This table gives calculated values of band gaps for 9 crystals that contain sulfur. The calculations were done with mBJ in VASP. The crystal structures used here had already been relaxed with PBE, which is a different method. Unlike the other columns, the mean atomic mass is simply worked out from the formula of each crystal.

| crystal | mean atomic mass (u) | band gap (eV) |
|---|---|---|
| PbS (wurtzite) | 119.6 | 2.1 |
| Na2Pt4Se3S3 (Cm) | 96.6 | 1.3 |
| In2SeS (Pmn2_1) | 85.2 | 1.9 |
| AlAuS2 (P6_3/mmc) | 72.0 | 2.5 |
| Zn5TeSe2S2 (I-4m2) | 67.7 | 2.3 |
| Ag3BS3 (R-3c) | 61.5 | 1.3 |
| Ga2S3 (R-3c) | 47.1 | 1.6 |
| LiNbS3 (R3c) | 39.2 | 1.1 |
| SiS2 (I-42d) | 30.7 | 4.2 |

If you compare the band gap with the mean atomic mass, you will not find any clear pattern here. The band gap ranges from 1.1 eV for LiNbS3 up to 4.2 eV for SiS2.